### Crystals that contain nickel: Fermi velocity and net spin moment per atom

For 8 crystals that contain nickel, VASP calculations at the r2SCAN level give the Fermi velocity and net spin moment per atom shown below. Before these calculations, each structure was relaxed with PBEsol.

<table>
<tr><th>crystal</th><th>structure</th><th>mean Fermi velocity (×10⁵ m/s)</th><th>net moment per atom (μB)</th></tr>
<tr><td>FeNi</td><td>C2/m</td><td>3.775</td><td>1.7</td></tr>
<tr><td>Ni3Ir</td><td>Pmm2</td><td>2.275</td><td>0.7</td></tr>
<tr><td>Mn2NiPt</td><td>Pmmm</td><td>7.308</td><td>2.3</td></tr>
<tr><td>Co2Ni</td><td>CdI2 type</td><td>3.734</td><td>1.4</td></tr>
<tr><td>CoNi2Cu</td><td>P3m1</td><td>3.124</td><td>0.8</td></tr>
<tr><td>NiRh</td><td>R-3m</td><td>4.324</td><td>0.8</td></tr>
<tr><td>CoNiPtRu</td><td>Pmm2</td><td>3.006</td><td>0.4</td></tr>
<tr><td>CoNi</td><td>P4/mmm</td><td>4.379</td><td>1.3</td></tr>
</table>

- Of all entries, Mn2NiPt has the highest Fermi velocity (7.308 ×10⁵ m/s) and Ni3Ir the lowest (2.275 ×10⁵ m/s).
- As Fermi velocity rises, net spin moment per atom mostly rises too.
- Against this tendency, the Fermi velocity of NiRh exceeds that of Co2Ni (4.324 ×10⁵ m/s against 3.734 ×10⁵ m/s), while its net spin moment per atom is smaller: 0.8 μB against 1.4 μB.